**Table: mean nearest-neighbour distance and density for crystals that contain germanium**

Below are the mean nearest-neighbour distance and density of 18 crystals that contain germanium. They come from rev-vdW-DF2 calculations in VASP. The mean atomic mass is not a calculated result. It follows directly from the formula.

```
crystal        structure  mean nearest-neighbour distance (Å)  mean atomic mass (u)  density (g/cm³)
ZnGeO2              Pmma                                 2.03                 42.50              4.5
SiGe4C3             P3m1                                 1.99                 44.33              4.9
Si3Ge2SnC2           R3m                                 2.15                 46.53              4.8
TaSi4Ge2C3          P3m1                                 2.10                 47.46              5.6
GeS          zinc blende                                 2.62                 52.34              3.1
GeS                  R3m                                 2.56                 52.34              4.3
GeSnS4             P-3m1                                 2.52                 53.26              4.1
SiGeSn3C3           P3m1                                 2.05                 61.61              5.9
Al2Ge2Se5          P-3m1                                 2.65                 66.01              5.0
Nb3Ge2Sn3C4         P3m1                                 2.22                 69.01              6.2
GeSb4S4            P-3m1                                 2.76                 76.43              5.1
GeSn3Se5S3          P3m1                                 2.64                 76.65              5.3
W3Si5Ge               Cm                                 2.61                 84.95             10.2
GePbP2               R3m                                 2.43                 85.44              5.1
GeSnSe2               Pm                                 2.67                 87.32              5.7
GeTe           NiAs type                                 3.02                100.11              6.1
GeBi3SbSe7          P3m1                                 2.87                114.51              6.9
GeSnSb4Te8            Cm                                 3.00                121.37              6.3
```

Which crystal has the largest mean nearest-neighbour distance? It is GeTe, at 3.02 Å. The smallest belongs to SiGe4C3, at 1.99 Å. There is a trend here. As the mean nearest-neighbour distance goes up, the mean atomic mass tends to go up too. Expect some exceptions.

Not every pair follows the trend. For Al2Ge2Se5 the mean nearest-neighbour distance is 2.65 Å and the mean atomic mass is 66.01 u. For GePbP2 they are 2.43 Å and 85.44 u. So Al2Ge2Se5 has the larger mean nearest-neighbour distance, but its mean atomic mass is lower. A further case is GeS (zinc blende) versus Nb3Ge2Sn3C4. GeS (zinc blende) has the larger mean nearest-neighbour distance, 2.62 Å compared with 2.22 Å. Even so, its mean atomic mass is lower. It comes to 52.34 u, while Nb3Ge2Sn3C4 has 69.01 u. The mean nearest-neighbour distance of GeS (zinc blende) is 2.62 Å. That of W3Si5Ge is 2.61 Å, almost the same. The mean atomic mass values are 52.34 u and 84.95 u. These differ clearly.